Calculated mean nearest-neighbour distance and formation energy of crystals of space group P3m1

In this example, 9 crystals of space group P3m1 are compared. Their mean nearest-neighbour distance and formation energy were calculated with PET-OMat-S, using UPET.

| crystal | mean nearest-neighbour distance (Å) | formation energy (eV/atom) |
|---|---|---|
| GaIn3AsN3 | 2.21 | 0.10 |
| Co10NiCu | 2.46 | 0.02 |
| MgPb5Te3Se3 | 2.93 | −0.44 |
| Al2BN3 | 1.73 | −1.10 |
| Mg2Pb4SeS5 | 2.67 | −0.68 |
| Co5Ni4Pt | 2.47 | 0.03 |
| KNaPb7 | 3.39 | −0.08 |
| Ta2NbVC2 | 2.15 | −0.54 |
| Zn7CdTe2S6 | 2.41 | −0.65 |

For KNaPb7, the mean nearest-neighbour distance is largest in the table, at 3.39 Å. For Al2BN3, it is smallest, at 1.73 Å. If the formation energy and the mean nearest-neighbour distance of the crystals are compared, no clear pattern is found.